### Maximum zone-centre phonon frequency without LO shift and band gap of crystals that contain oxygen

Below you'll find maximum zone-centre phonon frequency without LO shift and band gap of 7 crystals that contain oxygen, as calculated with HSE12s in the unnamed plane-wave code.

\begin{tabular}{lrr}
\hline
crystal & max. phonon at Γ, no LO shift (cm⁻¹) & band gap (eV) \\
\hline
Ti2Pb2O5 (P4/mmm) & 540.90 & 0.0 \\
NiAgO2 (R-3m) & 579.97 & 0.0 \\
BaZn3O4 (Cmmm) & 636.54 & 1.9 \\
RuO2 (rutile) & 753.63 & 0.0 \\
AlGaAu2O4 (R-3m) & 772.98 & 1.6 \\
AlGaCu2O4 (R-3m) & 824.16 & 3.3 \\
GeO2 (rutile) & 898.88 & 4.7 \\
\hline
\end{tabular}

Of all entries, GeO2 shows the highest maximum zone-centre phonon frequency without LO shift, 898.88 cm⁻¹, and Ti2Pb2O5 the lowest, 540.90 cm⁻¹. By and large, the band gap is larger for crystals whose maximum zone-centre phonon frequency without LO shift is higher. An exception shows up with RuO2, whose maximum zone-centre phonon frequency without LO shift of 753.63 cm⁻¹ is higher than that of BaZn3O4 (636.54 cm⁻¹). Its band gap, 0.0 eV, is nonetheless smaller than the 1.9 eV of BaZn3O4.